Here are 9 crystals of space group P-3m1. Their density of states near the Fermi level, density and Fermi velocity were calculated with WC in SIESTA 5.4.2.

| crystal | DOS within 0.2 eV of the Fermi level (states/eV per atom) | density (g/cm³) | mean Fermi velocity (×10⁵ m/s) |
|---|---|---|---|
| InAuSn2 | 0.361 | 8.76 | 9.355 |
| NiCuSb2 | 0.380 | 8.38 | 7.226 |
| AlAuSn2 | 0.397 | 8.30 | 7.327 |
| InAgSn2 | 0.402 | 7.39 | 8.985 |
| InCuSn2 | 0.366 | 7.34 | 9.101 |
| GeSn | 0.216 | 5.40 | 4.155 |
| TiCuS2 | 0.606 | 4.92 | 3.473 |
| LiTiS2 | 0.494 | 3.19 | 3.848 |
| KTiS2 | 0.664 | 3.13 | 2.828 |

The Fermi velocity and the density tend to move together: higher Fermi velocity, higher density. InCuSn2 and NiCuSb2 go against this: InCuSn2 has the higher Fermi velocity (9.101 ×10⁵ m/s vs 7.226 ×10⁵ m/s), yet its density is lower (7.34 g/cm³ vs 8.38 g/cm³). Down the group, the density goes up step by step (InCuSn2 7.34 g/cm³, InAgSn2 7.39 g/cm³, InAuSn2 8.76 g/cm³).